### Crystals that contain phosphorus: minimum direct gap and effective electron mass

The table below lists the minimum direct gap and effective electron mass of 7 crystals that contain phosphorus, all calculated with LDA in CP2K 2026.2. The crystal structures used here had been relaxed beforehand with r2SCAN.

| crystal | minimum direct gap (eV) | electron mass (mₑ) |
|---|---|---|
| Al7As6P (R3m) | 1.9 | 0.38 |
| Al3Ga2P5 (R3m) | 1.8 | 0.34 |
| Al7GaP8 (Pm) | 1.8 | 0.32 |
| Al2BP3 (P3m1) | 1.0 | 0.36 |
| Ga5As3P2 (Imm2) | 0.7 | 0.05 |
| Al6Sb3As2P (Cm) | 0.6 | 0.12 |
| HgP4 (P4_12_12) | 0.4 | 0.20 |

In most of the table, the minimum direct gap grows with the effective electron mass, so that a larger effective electron mass tends to come with a larger minimum direct gap. One exception: HgP4 has a larger effective electron mass than Ga5As3P2 (0.20 mₑ against 0.05 mₑ), while its minimum direct gap is smaller (0.4 eV against 0.7 eV). The minimum direct gap is largest for Al7As6P, at 1.9 eV, and smallest for HgP4, at 0.4 eV.